For 11 crystals that contain silicon, the mean nearest-neighbour distance and density were calculated with PET-OMAD-S using UPET 0.3.1, and the results are given in the following table. No calculation was needed for the mean atomic mass, which was derived from the formula of each crystal.

```
crystal	mean atomic mass (u)	mean nearest-neighbour distance (Å)	density (g/cm³)
WSiSn (Cm)	110.21	2.66	11.2
Ti3Ta3Si2B (P31m)	83.71	2.50	9.5
ZrHf3Si4 (Pmm2)	92.38	2.71	8.8
Nb4SiC3 (P6_3/mmc)	54.47	2.25	7.3
ZrSiGe2O8 (Cmm2)	32.71	1.85	5.5
Ti2Si3Ge (C222)	42.10	2.53	4.9
Si3GeC2 (C222_1)	30.15	1.99	3.8
TiSi3C4 (Cm)	22.52	1.78	3.7
Si2SnO6 (C2)	30.10	1.66	3.5
Si2Ge (C2/c)	42.93	2.36	3.4
Si2Ge (Cm)	42.93	2.37	3.4
```

- The mean nearest-neighbour distance and the mean atomic mass generally rose together: a larger mean nearest-neighbour distance mostly went with a higher mean atomic mass.
- One exception was Ti2Si3Ge, whose mean nearest-neighbour distance of 2.53 Å was larger than the 2.25 Å of Nb4SiC3, while its mean atomic mass, 42.10 u, was lower than that of Nb4SiC3, 54.47 u.
- For Ti3Ta3Si2B and Ti2Si3Ge, the mean nearest-neighbour distance was close (2.50 Å and 2.53 Å), whereas the mean atomic mass was not: 83.71 u for Ti3Ta3Si2B and 42.10 u for Ti2Si3Ge.